Calculated ionisation energy and minimum direct gap are tabulated for 10 films that contain germanium. Calculations were done with PBE+D3 in CP2K.

```
crystal,crystal structure,film,ionisation energy (eV),minimum direct gap (eV)
Ge3N4(0001),P6_3/m,4.6 Å,6.065,0.34
BaGeF6(11-20),R-3m,3.7 Å,8.703,5.73
GeSnO4(010),Cmmm,10.0 Å,7.162,0.67
SiGeO4(010),Pc,5.1 Å,8.253,4.08
GeSn(10-10),wurtzite,"11.2 Å, H-capped",4.108,0.23
Si2Ge3C(100),Imm2,3.6 Å,4.777,0.25
Ge2Sn(010),Imm2,"6.4 Å, H-capped",4.366,0.75
SiGeSn2(11-20),R3m,"6.4 Å, H-capped",4.452,1.43
Ge2SnPb(11-20),P3m1,4.5 Å,4.763,0.43
GeO2(001),P4_12_12,5.4 Å,7.946,2.10
```

A larger minimum direct gap mostly goes with a higher ionisation energy here. The trend is not followed by Ge2Sn(010) and Ge3N4(0001). The minimum direct gap of Ge2Sn(010) is larger (0.75 eV, against 0.34 eV for Ge3N4(0001)), while the ionisation energy of Ge2Sn(010), at 4.366 eV, is lower than the 6.065 eV of Ge3N4(0001). A further exception is found for SiGeSn2(11-20) and GeSnO4(010): SiGeSn2(11-20) has the larger minimum direct gap (1.43 eV against 0.67 eV), yet its ionisation energy is lower than that of GeSnO4(010) (4.452 eV against 7.162 eV). Of all entries, BaGeF6(11-20) has the largest minimum direct gap (5.73 eV) and GeSn(10-10) the smallest (0.23 eV).